Results for crystals that contain tellurium: formation energies

Listed below are the formation energies of 10 crystals that contain tellurium, as calculated with PBEsol in GPAW. Unlike the other columns, the mean atomic mass is simply worked out from the formula.

| crystal | structure | formation energy (eV/atom) | mean atomic mass (u) |
|---|---|---|---|
| Pb2TeSe | R-3m | -0.44 | 155.2 |
| Bi2Sb2Te5Se | Cm | -0.18 | 137.8 |
| GaIn2TlTe6 | P-6m2 | 0.03 | 126.9 |
| Cd4HgTe4S | Imm2 | -0.35 | 119.3 |
| InSbTe2Se | Cm | -0.22 | 114.2 |
| GePbTeS | Pmm2 | -0.23 | 109.9 |
| ZnCdSiTe4 | Aem2 | -0.21 | 102.3 |
| InAgTeS | I2_12_12_1 | -0.30 | 95.6 |
| CuPTe2 | R-3m | 0.08 | 87.4 |
| BeTe | zinc blende | -0.36 | 68.3 |

There is no clear connection between the formation energy and the mean atomic mass of these crystals. Of all crystals here, Pb2TeSe comes out with the lowest formation energy, -0.44 eV/atom. At the other end is CuPTe2, with 0.08 eV/atom.